Crystals that contain molybdenum: calculated bulk modulus, minimum optical phonon frequency, maximum zone-centre phonon frequency without LO shift and Young's modulus

Using PET-OMAD-S in UPET 0.3.1, we calculate the bulk modulus, minimum optical phonon frequency, maximum zone-centre phonon frequency without LO shift and Young's modulus for each of 17 crystals that contain molybdenum. The table shows the values.

```
crystal            bulk modulus (GPa)  min. optical phonon at Γ (cm⁻¹)  max. phonon at Γ, no LO shift (cm⁻¹)  Young's modulus (GPa)
ZrTiMo4N6 (P-3m1)               310.1                               97                                   956                 497.92
MoTeO6 (P4/mmm)                 160.7                             −375                                   832                 266.86
MoSiC2 (P6_3mc)                 211.4                               65                                   782                 202.86
Ti3MoN2 (Imm2)                  194.6                              197                                   656                 250.07
Zr2MoC2N (P3m1)                 255.9                              128                                   626                 371.10
W3MoN4 (P-6m2)                  353.6                              106                                   538                 312.45
Nb3MoN4 (Pm-3m)                 338.9                             −360                                   487                 342.12
Al8CuRuMo2 (Pmm2)               110.3                               39                                   429                 141.37
TaNbMo4P6 (Cm)                  205.6                              141                                   409                 278.53
TiWMo2Si8 (I-4m2)               184.8                              158                                   392                 331.79
Ti2Ru3Mo (P4/mmm)               235.9                              110                                   346                 265.55
ScNbVMo (Pm)                    134.7                              125                                   267                 104.19
ScTaMo2 (P2/m)                  164.9                              114                                   264                 146.04
W3Mo5 (C2)                      273.1                              104                                   251                 274.81
Ta3WMo2 (Amm2)                  220.5                              102                                   233                 179.57
W3Mo4 (R3m)                     275.8                              130                                   226                 277.80
HfTaMo2 (P4/mmm)                171.4                               87                                   207                 106.64
```

The bulk modulus ranges from 110.3 GPa for Al8CuRuMo2 to 353.6 GPa for W3MoN4. Crystals with a higher bulk modulus mostly have a higher Young's modulus as well. Ti2Ru3Mo and TiWMo2Si8 go against this tendency: Ti2Ru3Mo has the higher bulk modulus (235.9 GPa against 184.8 GPa), yet its Young's modulus is lower, 265.55 GPa against 331.79 GPa. The mean bulk modulus comes to 290.6 GPa for the 5 crystals that contain nitrogen and to 195.8 GPa for the others. We list imaginary phonon frequencies as negative numbers in the table. Where one appears, the structure is not stable in this form. Whether all of these crystals can be made lies outside what such calculations show, and some are known only on paper.